**Table of density, mean nearest-neighbour distance and formation energy for crystals of space group Cmmm**

The table covers 12 crystals of space group Cmmm. Their density, mean nearest-neighbour distance and formation energy were obtained from calculations with PBEsol in GPAW.

| crystal | density (g/cm³) | mean nearest-neighbour distance (Å) | formation energy (eV/atom) |
|---|---|---|---|
| CuPd3 | 11.42 | 2.68 | -0.0544 |
| Hf3PbSe8 | 7.09 | 2.62 | -0.8618 |
| YCo2Ir3 | 14.26 | 2.53 | -0.2011 |
| ScZrNi4Si4 | 5.94 | 2.38 | -0.8734 |
| NiCuCl4 | 3.90 | 2.31 | -0.5828 |
| TaPF | 8.00 | 2.27 | -1.0474 |
| Lu2Co5RuB4 | 10.15 | 2.19 | -0.5463 |
| ZrTi2NbN4 | 6.78 | 2.16 | -1.7189 |
| SrPt3O6 | 10.43 | 2.04 | -1.0750 |
| RbKAl2F8 | 3.38 | 1.99 | -3.3352 |
| Si3CO8 | 4.10 | 1.69 | -1.8237 |
| SiSn2CO8 | 5.12 | 1.66 | -1.3955 |

Of all entries, the mean nearest-neighbour distance is largest for CuPd3, at 2.68 Å, and smallest for SiSn2CO8, at 1.66 Å. The formation energy follows the mean nearest-neighbour distance in most cases: a larger mean nearest-neighbour distance, a higher formation energy. ScZrNi4Si4 and Lu2Co5RuB4 do not follow this: ScZrNi4Si4 has the larger mean nearest-neighbour distance (2.38 Å against 2.19 Å), but its formation energy is lower (-0.8734 eV/atom against -0.5463 eV/atom).